# Sheets that contain oxygen: ionisation energy, band gap and electron affinity

The table lists the ionisation energy, band gap and electron affinity of 7 sheets that contain oxygen, calculated with LDA in SIESTA 5.4.2. Relaxation of the structures was done separately, with r2SCAN+rVV10.

| crystal | form | ionisation energy (eV) | band gap (eV) | electron affinity (eV) |
|---|---|---|---|---|
| MgH2O2 | 4 layers | 4.641 | 4.00 | 0.64 |
| HfSnO3 | single layer | 5.577 | 3.39 | 2.19 |
| NbSn2BiO6 | single layer | 5.615 | 2.69 | 2.93 |
| B2O3 | 3 layers | 7.647 | 4.49 | 3.15 |
| TiGeO3 | single layer | 5.887 | 1.71 | 4.18 |
| Hg2MoO4 | single layer | 6.844 | 2.46 | 4.39 |
| WMoO6 | 2 layers | 8.716 | 1.22 | 7.50 |

B2O3 has the largest band gap, 4.49 eV, and WMoO6 the smallest, 1.22 eV. The band gap mostly falls as the electron affinity rises: a larger electron affinity tends to mean a smaller band gap. One exception is B2O3. Its electron affinity is larger than that of HfSnO3, 3.15 eV against 2.19 eV, but its band gap is larger, 4.49 eV against 3.39 eV.